Table of mean nearest-neighbour distance, formation energy and maximum zone-centre phonon frequency without LO shift for crystals of space group P-4m2

Listed here are 9 crystals of space group P-4m2, each with its mean nearest-neighbour distance, formation energy and maximum zone-centre phonon frequency without LO shift as calculated in SevenNet at the SevenNet-l3i5+D3(BJ) level.

| crystal | mean nearest-neighbour distance (Å) | formation energy (eV/atom) | max. phonon at Γ, no LO shift (cm⁻¹) |
|---|---|---|---|
| SiSnS4 | 2.2932 | -0.50 | 537.5 |
| LuNbO4 | 2.0916 | -2.99 | 670.2 |
| SiPbS4 | 2.3491 | -0.24 | 533.5 |
| NbAlO4 | 1.9134 | -2.56 | 692.3 |
| LuTaO4 | 2.0898 | -3.17 | 695.8 |
| HgIF | 2.5391 | -0.96 | 354.4 |
| SiGeS4 | 2.1982 | -0.54 | 584.3 |
| YNbO4 | 2.1310 | -2.91 | 654.5 |
| MgHgBr4 | 2.5964 | -1.12 | 316.7 |

Of all the crystals in the table, MgHgBr4 has the largest mean nearest-neighbour distance at 2.5964 Å, while NbAlO4 has the smallest at 1.9134 Å. The mean nearest-neighbour distance and the maximum zone-centre phonon frequency without LO shift broadly move in opposite directions here, with a larger mean nearest-neighbour distance typically paired with a lower maximum zone-centre phonon frequency without LO shift. LuTaO4 and NbAlO4 break the pattern: LuTaO4 has the larger mean nearest-neighbour distance of the two (2.0898 Å versus 1.9134 Å), and still its maximum zone-centre phonon frequency without LO shift (695.8 cm⁻¹) is higher than that of NbAlO4 (692.3 cm⁻¹). A clean trend appears in the series SiGeS4 2.1982 Å, SiSnS4 2.2932 Å, SiPbS4 2.3491 Å: as one element is exchanged for the next one down its group, the mean nearest-neighbour distance goes up at each step.